Table of ionisation energy, band gap and electron affinity for films that contain arsenic

Below are 14 films that contain arsenic with their ionisation energy, band gap and electron affinity. I computed every value in GPAW at the RPBE level. The geometries were relaxed with PBEsol in a separate step before I ran these calculations.

| crystal | crystal structure | film | ionisation energy (eV) | band gap (eV) | electron affinity (eV) |
|---|---|---|---|---|---|
| K4ZnAs2(11-20) | R-3m | 14.2 Å | 2.8 | 0.48 | 2.30 |
| Cu2AsBr(11-20) | P3m1 | 7.1 Å | 3.9 | 0.26 | 3.63 |
| Al3BiAs2(100) | I-4m2 | 8.3 Å | 4.3 | 0.45 | 3.87 |
| GaInAsN(11-20) | P3m1 | 5.4 Å | 4.6 | 0.25 | 4.38 |
| Ga4Sb2AsP(010) | Cm | 6.2 Å | 4.7 | 0.16 | 4.51 |
| InAs(10-10) | wurtzite | 11.2 Å | 4.7 | 0.76 | 3.92 |
| In2SbAs(11-20) | P3m1 | 8.9 Å | 4.8 | 1.05 | 3.77 |
| B2SbAs(11-20) | R3m | 3.5 Å | 4.8 | 1.13 | 3.71 |
| AlGa3As2P2(010) | Cm | 9.8 Å | 5.1 | 0.93 | 4.13 |
| AlGa2AsP2(11-20) | P3m1 | 7.8 Å | 5.2 | 1.25 | 3.95 |
| AlAs(11-20) | wurtzite | 10.0 Å | 5.2 | 1.62 | 3.63 |
| AlInAsP(010) | Cc | 4.1 Å | 5.3 | 1.98 | 3.36 |
| Mg2AsCl(11-20) | R3m | 4.4 Å | 5.4 | 1.92 | 3.44 |
| Al5As2P3(100) | Imm2 | 7.9 Å | 5.5 | 1.35 | 4.20 |

Of all the crystals here, AlInAsP(010) has the largest band gap (1.98 eV) and Ga4Sb2AsP(010) the smallest band gap (0.16 eV). Most crystals with a larger band gap also come out with a higher ionisation energy. Compare K4ZnAs2(11-20) with Ga4Sb2AsP(010). With 0.48 eV against 0.16 eV, K4ZnAs2(11-20) has a larger band gap, yet its ionisation energy of 2.8 eV is lower than the 4.7 eV of Ga4Sb2AsP(010). I see the same kind of exception for AlInAsP(010) and Al5As2P3(100). With 1.98 eV, AlInAsP(010) has a larger band gap than Al5As2P3(100) with 1.35 eV, but its ionisation energy of 5.3 eV is lower than the 5.5 eV of Al5As2P3(100).